### Minimum direct gaps calculated for crystals of space group P6_3/mmc

For 9 crystals of space group P6_3/mmc, the minimum direct gaps were obtained from WC calculations in Elk and are collected in the following table. The structures used here were obtained from a preceding relaxation with PBEsol. The mean atomic mass was obtained from the formula and not from the calculations.

| crystal | mean atomic mass (u) | minimum direct gap (eV) |
|---|---|---|
| Li3P | 12.95 | 2.1 |
| NaH | 12.00 | 3.9 |
| K3P | 37.07 | 0.4 |
| Si | 28.09 | 1.0 |
| Na3P | 24.99 | 0.4 |
| CuBr | 71.72 | 0.4 |
| ScN | 29.48 | 1.1 |
| KZnAs | 59.80 | 0.4 |
| LiH | 3.97 | 2.9 |

A higher mean atomic mass is generally accompanied by a smaller minimum direct gap, although the trend is not strict. Contrary to this tendency, ScN has a higher mean atomic mass than Na3P (29.48 u against 24.99 u), while its minimum direct gap is larger (1.1 eV against 0.4 eV).